These are calculated values, not measured ones: maximum atomic spin moment, formation energy and volume per atom for 7 crystals of space group Pnma, computed with PBE using VASP 6.6.1.

| crystal | max. spin moment of an atom (μB) | formation energy (eV/atom) | volume per atom (Å³) |
|---|---|---|---|
| NiRu3Si2Ge | 0.00 | -0.44 | 12.89 |
| TaNiP | 0.00 | -0.76 | 12.97 |
| BaCoSb | 1.43 | -0.45 | 30.73 |
| Al2CoPd4 | 1.62 | -0.59 | 14.26 |
| FeCoSi | 1.93 | -0.38 | 10.98 |
| LaLuMg2Fe2 | 2.03 | 0.15 | 21.40 |
| CrAgSi | 3.01 | 0.19 | 15.47 |

There is a tendency for the formation energy to be higher where the maximum atomic spin moment is larger. Compare Al2CoPd4 with NiRu3Si2Ge: at 1.62 μB against 0.00 μB, the maximum atomic spin moment of Al2CoPd4 is larger, while its formation energy of -0.59 eV/atom is lower than the -0.44 eV/atom of NiRu3Si2Ge.